**Crystals of space group P2_1/c: minimum direct gaps**

For 8 crystals of space group P2_1/c we have calculated the minimum direct gaps with PBE+D3(BJ), using GPAW, and the results are collected in the following table. Before these calculations were made, the crystal structures had been relaxed with a different method, PBEsol. Unlike the other columns, the mean atomic mass is not calculated but simply read off from the formula.

| crystal | mean atomic mass (u) | minimum direct gap (eV) |
|---|---|---|
| LiBO2 | 12.44 | 5.705 |
| Zn3N2O8 | 27.09 | 3.591 |
| SiGeO4 | 27.45 | 2.796 |
| Zn3P2O8 | 29.70 | 3.807 |
| GeSnO4 | 42.56 | 1.041 |
| CaGa2As2 | 65.87 | 1.187 |
| SrGa2As2 | 75.38 | 1.346 |
| BaGa2As2 | 85.32 | 1.319 |

In most cases, a crystal with a higher mean atomic mass has a smaller minimum direct gap, though this should be read as a tendency rather than a strict rule. Looking closely, SrGa2As2 and GeSnO4 do not fit the pattern. The mean atomic mass is 75.38 u for SrGa2As2 and 42.56 u for GeSnO4, while the minimum direct gap is 1.346 eV for SrGa2As2 and 1.041 eV for GeSnO4, so the minimum direct gap of SrGa2As2 is larger. The minimum direct gap is largest for LiBO2, where it reaches 5.705 eV, and smallest for GeSnO4, where it comes to 1.041 eV. The 5 crystals that contain oxygen have a mean minimum direct gap of 3.388 eV, while the remaining ones average 1.284 eV. Consider CaGa2As2 1.187 eV, SrGa2As2 1.346 eV, BaGa2As2 1.319 eV. Here one element moves down its group of the periodic table, and the minimum direct gap goes up at some steps and down at others.